Crystals that contain oxygen: calculated net spin moment per atom and mean nearest-neighbour distance

The table below lists the net spin moment per atom and mean nearest-neighbour distance of 7 crystals that contain oxygen, all calculated with PBEsol in SIESTA.

```
crystal            net moment per atom (μB)  mean nearest-neighbour distance (Å)
HfTi2VO8 (Pm)                         0.083                               1.8376
TiRuGe2O8 (Imm2)                      0.135                               1.9230
ZrVO4 (Pc)                            0.167                               1.9005
TiTaNbVO8 (Cm)                        0.209                               1.8901
LiNiO2 (Fd-3m)                        0.250                               1.9876
Ba2TaFeO6 (Fm-3m)                     0.499                               2.1726
ZrMnO3 (R3c)                          1.000                               2.0559
```

- There is a general tendency for the mean nearest-neighbour distance to be larger where the net spin moment per atom is larger.
- Compare TiTaNbVO8 with TiRuGe2O8. Although TiTaNbVO8 has the larger net spin moment per atom (0.209 μB versus 0.135 μB), its mean nearest-neighbour distance of 1.8901 Å is smaller than that of TiRuGe2O8, which is 1.9230 Å.
- A useful split is between the 3 crystals that contain titanium and the others. The mean net spin moment per atom is 0.142 μB for the former and 0.479 μB for the latter.

These results say nothing about whether the crystals can all be made. Some of them exist only on paper.